Values of density of states near the Fermi level and outward shift of the neighbours calculated for point defects in crystals that contain silicon

The table lists the calculated density of states near the Fermi level and outward shift of the neighbours of 6 point defects in crystals that contain silicon. All values were obtained with PBE in VASP 6.6.1.

```
crystal,crystal structure,defect,DOS within 0.4 eV of the Fermi level (states/eV per atom),mean outward shift of neighbours (Å)
Si2GeC,P3m1,"C vacancy, cell of 35 atoms",0.2,-0.253
Si4GeSn2C5,P3m1,"C vacancy (site 2 of 5), cell of 35 atoms",0.1,-0.218
Mg14SiBi,Amm2,"Mg vacancy (site 5 of 7), cell of 31 atoms",0.4,-0.046
PdPtSi2,P2_1/m,"Pt-on-Pd antisite, cell of 32 atoms",0.3,0.005
TiTaSi2,R-3m,"Si vacancy, cell of 27 atoms",0.5,0.034
NiPtSi,I-4m2,"Ni-on-Si antisite, cell of 24 atoms",0.5,0.036
```

Where the density of states near the Fermi level is higher, the outward shift of the neighbours is mostly larger too. An exception to this trend is the C vacancy in Si2GeC: its density of states near the Fermi level is higher than that of the C vacancy in Si4GeSn2C5 (0.2 states/eV per atom vs 0.1 states/eV per atom), yet its outward shift of the neighbours is smaller (-0.253 Å vs -0.218 Å).